## A table of net spin moments per atom for crystals of four elements

We report the net spin moments per atom of 12 crystals of four elements, calculated at the PBE level with CP2K 2026.2. We list the mean atomic mass for reference. It follows from the formula.

```
crystal              mean atomic mass (u)  net moment per atom (μB)
LuAl2FeO6 (R32)                      38.1                      0.50
ScRuBi2O6 (R3)                       66.0                      0.10
MgMnNi4Sn2 (P4/mmm)                  68.9                      0.51
Mn2HgIr4Ge (R-3m)                   144.0                      1.02
SrCaRuO4 (I4mm)                      41.8                      0.00
Mn2HgSe2S (Imm2)                     83.4                      1.67
LaV2AgO6 (P4/mmm)                    44.5                      0.19
CaFeSO (Cmc2_1)                      36.0                      0.00
K4MnPtF12 (R-3m)                     35.2                      0.17
Mn3GaFe3Bi (P-6m2)                   76.4                      1.57
CrCuAsI (R3m)                        79.3                      0.75
Hf4V2C3N3 (Pm)                       74.5                      0.00
```

The 5 crystals that contain manganese have a mean net spin moment per atom of 0.99 μB, compared with 0.22 μB for the rest. The net spin moment per atom and the mean atomic mass broadly rise together: where the net spin moment per atom is larger, the mean atomic mass is mostly higher. The trend does not hold for LuAl2FeO6 and Hf4V2C3N3. Although LuAl2FeO6 has the larger net spin moment per atom (0.50 μB versus 0.00 μB), its mean atomic mass of 38.1 u is lower than the 74.5 u of Hf4V2C3N3. K4MnPtF12 and SrCaRuO4 do not follow the tendency either, since K4MnPtF12 has the larger net spin moment per atom (0.17 μB vs. 0.00 μB) while its mean atomic mass is lower than that of SrCaRuO4 (35.2 u vs. 41.8 u). These results do not tell us if every crystal listed can be made. Some exist only on paper.